**Table of Young's modulus, bulk modulus, lattice parameter a and elastic constant C11 for crystals with the fcc structure**

Below are 7 crystals with the fcc structure with their Young's modulus, bulk modulus, lattice parameter a and elastic constant C11. All values were calculated with RPBE using GPAW 26.7.0.

```
crystal  Young's modulus (GPa)  bulk modulus (GPa)   a (Å)  C11 (GPa)
Ag                        63.6                74.4  4.2089      91.28
Al                        82.6                76.4  4.0664     111.74
Ti                        99.6               103.6  4.1459     128.47
Cu                       120.8               121.5  3.6853     152.74
Pt                       141.7               228.1  3.9905     280.68
Ru                       450.4               288.6  3.8252     451.36
Ir                       530.9               333.9  3.8816     563.36
```

Among these, Ir has the highest bulk modulus (333.9 GPa) and Ag has the lowest bulk modulus (74.4 GPa). If you rank these crystals by elastic constant C11, you get the very same ranking as by bulk modulus.